This table covers 8 films that contain yttrium. It shows minimum direct gap, mean nearest-neighbour distance and ionisation energy. Each value is a PBEsol result from VASP.

| crystal | crystal structure | film | minimum direct gap (eV) | mean nearest-neighbour distance (Å) | ionisation energy (eV) |
|---|---|---|---|---|---|
| Y2CoAgSb2(11-20) | R3m | 4.6 Å | 0.184 | 2.5886 | 3.5 |
| YZnPO(11-20) | R-3m | 9.6 Å | 1.189 | 2.2650 | 4.2 |
| La2LuYO6(11-20) | P3m1 | 5.6 Å | 2.622 | 2.1787 | 3.9 |
| YSc4N5(100) | C2/m | 9.3 Å | 0.645 | 2.0914 | 3.8 |
| Y2O3(001) | P-42_1c | 8.8 Å | 2.591 | 2.0863 | 4.1 |
| LuYO3(11-20) | P3m1 | 3.6 Å | 3.120 | 2.0716 | 4.7 |
| Y3GaO6(0001) | – | 10 Å, Ga at the surface | 3.903 | 2.0658 | 6.4 |
| YGa2InN4(010) | – | 12 Å, Y at the surface | 0.716 | 2.0015 | 3.1 |

There is a tendency here. Crystals with a larger minimum direct gap mostly show a higher ionisation energy too. Not every crystal fits. La2LuYO6(11-20) has a larger minimum direct gap than YZnPO(11-20) (2.622 eV against 1.189 eV), but a lower ionisation energy (3.9 eV against 4.2 eV). The highest ionisation energy belongs to Y3GaO6(0001) (6.4 eV). The lowest ionisation energy belongs to YGa2InN4(010) (3.1 eV). A mean ionisation energy of 4.7 eV holds for the 5 crystals that contain oxygen. The remaining crystals average 3.5 eV.